## Minimum direct gaps for a set of crystals that contain sulfur

For 9 crystals that contain sulfur, minimum direct gaps were computed with GPAW at the r2SCAN level and are collected below. All structures had previously been relaxed at the PBE level. Mean atomic masses follow directly from the chemical formulae and were not computed.

\begin{tabular}{lrrr}
\hline
crystal & structure & minimum direct gap (eV) & mean atomic mass (u) \\
\hline
K8SeS3 & Pm-3m & 2.6 & 41 \\
Si2TeS3 & C2 & 2.5 & 47 \\
LiTi2SbS6 & R3 & 0.8 & 42 \\
Li2H2SO & Pm & 4.0 & 11 \\
SiGe2SnS5 & Cm & 1.3 & 50 \\
BiS2 & C2/m & 1.6 & 91 \\
SiGePbS6 & P2 & 0.5 & 56 \\
GaInTeS & Pm & 1.4 & 86 \\
Li8SeS3 & Pm-3m & 3.6 & 19 \\
\hline
\end{tabular}

Where the mean atomic mass is higher, the minimum direct gap is usually smaller. An exception is BiS2, whose mean atomic mass of 91 u exceeds that of LiTi2SbS6 (42 u), yet whose minimum direct gap (1.6 eV) is larger than that of LiTi2SbS6 (0.8 eV). Minimum direct gaps range from 0.5 eV for SiGePbS6 to 4.0 eV for Li2H2SO.